Computed bulk modulus, effective electron mass and Young's modulus for crystals that contain indium

For 7 crystals that contain indium, the bulk modulus, effective electron mass and Young's modulus were calculated with PBE using VASP 6.6.1, and the results are given in the following table.

```
crystal     structure  bulk modulus (GPa)  electron mass (mₑ)  Young's modulus (GPa)
Sc4InN5          Immm              190.29               0.311                 320.96
ScGa2InO6       P-3m1              172.75               0.286                 200.66
YSc2InN4         P4mm              166.68               0.269                 271.82
In2CdO4        spinel              126.45               0.148                 119.06
AlGaIn2P4        Pmm2               68.82               0.104                  97.73
AlInAsP          Pmm2               63.72               0.087                  88.17
Al3InSb2P2       Pmm2               58.40               0.129                  82.63
```

The effective electron mass ranged from 0.087 mₑ for AlInAsP to 0.311 mₑ for Sc4InN5. The bulk modulus and the effective electron mass generally rose together: a higher bulk modulus mostly went with a larger effective electron mass. Compared with Al3InSb2P2, AlGaIn2P4 had a higher bulk modulus, 68.82 GPa against 58.40 GPa, and yet a smaller effective electron mass, 0.104 mₑ against 0.129 mₑ, contrary to the tendency. Splitting the table gave a mean effective electron mass of 0.289 mₑ for the 3 crystals that contain scandium and of 0.117 mₑ for the others.

Calculations of this type could not tell whether each of the crystals was possible to make, and a number of them existed only on paper.